**Crystals that contain barium: calculated effective hole mass and elastic constant C11**

Listed below are effective hole mass and elastic constant C11 for 12 crystals that contain barium. None of the values is measured, since all come from PBE calculations in CP2K.

```
crystal           structure  hole mass (mₑ)  C11 (GPa)
BaCd2AsP               P4mm           0.341      77.40
BaSrSO                  R3m           0.639      78.08
Ba3Sc2S6             I4/mmm           0.621      83.06
BaPbO2               P4/mmm           0.180     124.87
BaCaO2                P-6m2           0.847     128.88
BaTiO3                  R3m           1.551     219.66
Ba2TiPbO6             Fm-3m           1.242     230.26
Ba2HfPbO6             Fm-3m           1.280     239.25
Ba2TiSnO6             Fm-3m           1.145     248.18
BaTiO3     cubic perovskite           1.123     278.65
Ba2NbAlO6            P4/mmm           1.429     285.14
BaZrO3     cubic perovskite           1.197     288.43
```

The data show a tendency for the elastic constant C11 and the effective hole mass to move together. A crystal with a higher elastic constant C11 mostly has a larger effective hole mass. A counterexample is found in BaTiO3 (cubic perovskite) and BaTiO3 (R3m). With 278.65 GPa against 219.66 GPa, BaTiO3 (cubic perovskite) has the higher elastic constant C11. With 1.123 mₑ against 1.551 mₑ, its effective hole mass is still smaller than that of BaTiO3 (R3m). Another exception involves BaPbO2 and BaSrSO. Here BaPbO2 has a higher elastic constant C11, 124.87 GPa versus 78.08 GPa. Its effective hole mass of 0.180 mₑ is still smaller than the 0.639 mₑ of BaSrSO.